Calculated lattice parameter a, maximum zone-centre phonon frequency without LO shift and minimum optical phonon frequency of crystals with the wurtzite structure

The values below are calculated, not measured. They give the lattice parameter a, maximum zone-centre phonon frequency without LO shift and minimum optical phonon frequency of 6 crystals with the wurtzite structure, from revPBE runs in Quantum ESPRESSO.

```
crystal  a (Å)  max. phonon at Γ, no LO shift (cm⁻¹)  min. optical phonon at Γ (cm⁻¹)
GaP       3.91                                349.31                            78.20
InP       4.23                                308.79                            53.31
AlN       3.14                                701.51                           236.25
InSb      4.73                                160.98                            29.49
SiC       3.09                                816.16                           258.31
AlSb      4.41                                307.71                            51.47
```

The lattice parameter a is largest for InSb (4.73 Å) and smallest for SiC (3.09 Å). The order by lattice parameter a is the exact reverse of the order by minimum optical phonon frequency.